### Computed mean nearest-neighbour distance and minimum direct gap of crystals of four elements

This memo reports mean nearest-neighbour distance and minimum direct gap for 10 crystals of four elements. All values come from PBE calculations in VASP 6.6.1.

<table>
<tr><th>crystal</th><th>structure</th><th>mean nearest-neighbour distance (Å)</th><th>minimum direct gap (eV)</th></tr>
<tr><td>AlAuC2N4</td><td>C2/m</td><td>1.4213</td><td>2.748</td></tr>
<tr><td>ScAgTeS</td><td>P1</td><td>2.5720</td><td>1.284</td></tr>
<tr><td>YScGa2N4</td><td>Cm</td><td>2.1188</td><td>1.302</td></tr>
<tr><td>YScGa4N6</td><td>Cm</td><td>2.0043</td><td>2.623</td></tr>
<tr><td>MgZnGe2O6</td><td>Pmc2_1</td><td>1.9416</td><td>2.278</td></tr>
<tr><td>ZnHgC2O6</td><td>R-3</td><td>1.4949</td><td>2.381</td></tr>
<tr><td>KNaTiF6</td><td>F-43m</td><td>2.0592</td><td>4.773</td></tr>
<tr><td>LaHfTaO6</td><td>P312</td><td>2.0686</td><td>4.325</td></tr>
<tr><td>Al2Ga2InSb5</td><td>Imm2</td><td>2.7082</td><td>0.165</td></tr>
<tr><td>ZrSn2PbO6</td><td>P4/mmm</td><td>2.2646</td><td>1.340</td></tr>
</table>

The minimum direct gap and the mean nearest-neighbour distance mostly move in opposite directions across the table. The trend fails for KNaTiF6 against ZnHgC2O6: KNaTiF6 leads in minimum direct gap (4.773 eV against 2.381 eV), but its mean nearest-neighbour distance is larger (2.0592 Å against 1.4949 Å). The minimum direct gap ranges from 0.165 eV for Al2Ga2InSb5 up to 4.773 eV for KNaTiF6.